Densities of crystals that contain sulfur

The table below lists the densities of 18 crystals that contain sulfur, which I calculated with SevenNet-l3i5 in SevenNet. Unlike the other columns, the mean atomic mass came from the formula alone.

```
crystal,structure,mean atomic mass (u),density (g/cm³)
CaMn5S6,C2/m,42,3.8
MgZn4S5,R3m,45,3.6
Na3TaS4,P-43m,47,1.9
ScZr3S4,Pm-3m,56,5.2
Cu2SnS3,Imm2,57,4.6
GaInS2,I222,62,4.3
ZrHf2TiS8,P-42m,63,5.1
RbHf2AlS5O,Amm2,65,4.6
ZrAgS2,R3m,66,5.6
ZnCdSeS,Pmm2,72,4.8
MgCd2Se2S,I-4m2,73,4.4
ZrHf3S8,I-42m,74,5.9
HfCu2HgS4,I-42m,79,6.1
Mg2Hg3S5,Imm2,81,5.3
MgSnPb3S5,I4mm,92,6.1
Cd2TeS,R3m,96,5.1
PbSnS2,P4/mmm,98,6.2
Pt4Se3S,Pm-3m,131,12.0
```

There was a general tendency for a higher mean atomic mass to go with a higher density. MgCd2Se2S and ScZr3S4 did not fit this. The mean atomic mass of MgCd2Se2S was higher (73 u against 56 u), but its density was lower, 4.4 g/cm³ against 5.2 g/cm³. ScZr3S4 had the lighter atoms, yet MgCd2Se2S was less dense. The reason was the larger volume per atom of MgCd2Se2S, 27.7 Å³ compared with 18.0 Å³, since density is the mean atomic mass divided by the volume per atom. Of all the crystals in the table, Pt4Se3S came out with the highest density, 12.0 g/cm³, while Na3TaS4 came out with the lowest density, 1.9 g/cm³. I split the table into the 3 crystals that contain selenium and the remainder. The mean density was 7.1 g/cm³ for the first group and 4.9 g/cm³ for the second.